**Band gap, mean nearest-neighbour distance and in-plane Young's modulus of single layers**

Here the band gap, mean nearest-neighbour distance and in-plane Young's modulus of 9 single layers are shown. Each value was calculated in tblite, with GFN1-xTB as the method.

```json
[
  {"crystal": "B3PN2", "band gap (eV)": 1.96, "mean nearest-neighbour distance (Å)": 1.5390, "in-plane Young's modulus (N/m)": 198.70},
  {"crystal": "B4PN3", "band gap (eV)": 2.67, "mean nearest-neighbour distance (Å)": 1.5178, "in-plane Young's modulus (N/m)": 195.76},
  {"crystal": "B6P5N", "band gap (eV)": 1.11, "mean nearest-neighbour distance (Å)": 1.7221, "in-plane Young's modulus (N/m)": 137.21},
  {"crystal": "Mo3SeS5", "band gap (eV)": 1.27, "mean nearest-neighbour distance (Å)": 2.4695, "in-plane Young's modulus (N/m)": 78.22},
  {"crystal": "ZrW2MoSe8", "band gap (eV)": 0.23, "mean nearest-neighbour distance (Å)": 2.5593, "in-plane Young's modulus (N/m)": 66.51},
  {"crystal": "NbWSe4", "band gap (eV)": 0.00, "mean nearest-neighbour distance (Å)": 2.5122, "in-plane Young's modulus (N/m)": 58.34},
  {"crystal": "Zr3SnS8", "band gap (eV)": 0.53, "mean nearest-neighbour distance (Å)": 2.5108, "in-plane Young's modulus (N/m)": 49.66},
  {"crystal": "Nb2Se3S", "band gap (eV)": 0.00, "mean nearest-neighbour distance (Å)": 2.4854, "in-plane Young's modulus (N/m)": 26.50},
  {"crystal": "NbSe2", "band gap (eV)": 0.00, "mean nearest-neighbour distance (Å)": 2.5453, "in-plane Young's modulus (N/m)": 4.20}
]
```

The highest in-plane Young's modulus in the table is found for B3PN2 (198.70 N/m), and the lowest in-plane Young's modulus for NbSe2 (4.20 N/m). In general, the band gap tends to be larger where the in-plane Young's modulus is higher. This is a tendency, not a strict rule. The trend does not hold everywhere. Compared with B4PN3, B3PN2 has a higher in-plane Young's modulus (198.70 N/m against 195.76 N/m), but its band gap is smaller (1.96 eV against 2.67 eV).